Band gaps of crystals of space group Cm

HSE06@PBE calculations in GPAW supply the band gaps for the 11 crystals of space group Cm of this table. The geometries used here had been relaxed with PBE. No calculation is needed for the mean atomic mass, which the formula fixes.

\begin{tabular}{lrr}
\hline
crystal & band gap (eV) & mean atomic mass (u) \\
\hline
Al3Ga3As4P2 & 2.1 & 54 \\
Al5Ga3SbP7 & 1.1 & 43 \\
Sr2Ca2LiGaAs4 & 0.6 & 63 \\
Al8GaInSb10 & 1.4 & 81 \\
Ge2BiSbTeSe4 & 0.3 & 102 \\
Lu2SiGeO7 & 6.2 & 51 \\
GaAl3N4 & 4.7 & 26 \\
Y2AlBN4 & 2.9 & 34 \\
Ge4SnTe4S & 0.6 & 95 \\
LuIn3O6 & 3.0 & 62 \\
Si6GeSnC8 & 1.7 & 28 \\
\hline
\end{tabular}

The band gap ranges from 0.3 eV for Ge2BiSbTeSe4 to 6.2 eV for Lu2SiGeO7. Crystals with a higher mean atomic mass tend to have a smaller band gap, though not in every case.

Lu2SiGeO7 runs against this: its mean atomic mass is higher than that of Si6GeSnC8 (51 u against 28 u), yet its band gap is larger (6.2 eV against 1.7 eV). The 3 crystals that contain antimony have a mean band gap of 0.9 eV. The others average 2.7 eV.